## Results for single layers that contain chlorine: minimum direct gap, ionisation energy and electron affinity

Listed below are the minimum direct gap, ionisation energy and electron affinity of 8 single layers that contain chlorine, as calculated with HSE06@PBE in GPAW. The crystal structures had been relaxed with rev-vdW-DF2 before these calculations.

```
crystal,minimum direct gap (eV),ionisation energy (eV),electron affinity (eV)
CaCl2,7.69,9.224,1.663
MgCl2,7.44,9.221,1.780
ZnCl2,6.06,8.890,2.837
PbCl2,4.67,8.049,3.994
CdSnCl4,4.40,7.341,3.423
WCl2O2,3.37,8.998,5.673
GeSnPCl,1.84,5.813,4.262
Ge2NCl,1.71,5.730,4.297
```

- In most cases, the crystal with the larger electron affinity has the smaller minimum direct gap.
- An exception: PbCl2 has an electron affinity of 3.994 eV and CdSnCl4 one of 3.423 eV, so the electron affinity of PbCl2 is larger. Even so, the minimum direct gap of PbCl2 (4.67 eV) is larger than that of CdSnCl4 (4.40 eV).
- Of all crystals here, Ge2NCl comes out with the smallest minimum direct gap, 1.71 eV. At the other end is CaCl2, with 7.69 eV.